**Table of band gap, electron affinity and ionisation energy for films with (10-10) faces**

Below you'll find 9 films with (10-10) faces with their band gap, electron affinity and ionisation energy. These are calculated values. The method was HSE06@PBE, run in GPAW. The structures were not relaxed with the method used here. That step was done with r2SCAN.

| crystal | crystal structure | film | band gap (eV) | electron affinity (eV) | ionisation energy (eV) |
|---|---|---|---|---|---|
| Ga6SbAs5(10-10) | P31m | 12.1 Å | 1.585 | 3.6 | 5.225 |
| SiSn(10-10) | wurtzite | 3.7 Å, H-capped | 2.083 | 3.1 | 5.226 |
| GaAs(10-10) | wurtzite | 10.3 Å | 1.644 | 3.6 | 5.246 |
| NaLaTe2(10-10) | R-3m | 7.9 Å | 2.596 | 3.0 | 5.623 |
| CdPbSeS(10-10) | P6_3mc | 10.7 Å | 2.129 | 3.6 | 5.747 |
| ZnTe(10-10) | P6_3mc | 3.7 Å | 2.756 | 3.2 | 5.974 |
| AlN(10-10) | wurtzite | 16.3 Å | 4.055 | 2.5 | 6.547 |
| AlGa5N6(10-10) | P31m | 14.3 Å | 3.347 | 3.4 | 6.752 |
| MgS(10-10) | P6_3mc | 6.9 Å | 3.832 | 3.5 | 7.362 |

Crystals with a higher ionisation energy mostly have a larger band gap as well. It is a tendency, not a strict rule. GaAs(10-10) is one case that doesn't fit. Its ionisation energy of 5.246 eV is higher than the 5.226 eV of SiSn(10-10). Its band gap of 1.644 eV is smaller than the 2.083 eV of SiSn(10-10).